Here is a table of 8 sheets that contain bromine with their electron affinity and band gap, all calculated with r2SCAN+rVV10 in the unnamed code.

```
crystal            form  electron affinity (eV)  band gap (eV)
CrSBr      single layer                   5.428            1.1
NiBr2          2 layers                   4.856            1.7
CrBr2          2 layers                   4.383            0.9
GeSnI2Br2      2 layers                   4.112            1.9
PbBr2      single layer                   4.061            3.2
PbIBr      single layer                   3.935            2.8
HfBrN      single layer                   3.860            2.5
AlBr3      single layer                   2.711            4.7
```

If you compare electron affinities and band gaps, the crystals with the larger electron affinities mostly have the smaller band gaps. An example that does not fit is PbBr2 against HfBrN: 4.061 eV against 3.860 eV in electron affinity, but 3.2 eV against 2.5 eV in band gap, so the band gap of PbBr2 is larger. The electron affinity is largest for CrSBr, with 5.428 eV, and smallest for AlBr3, with 2.711 eV.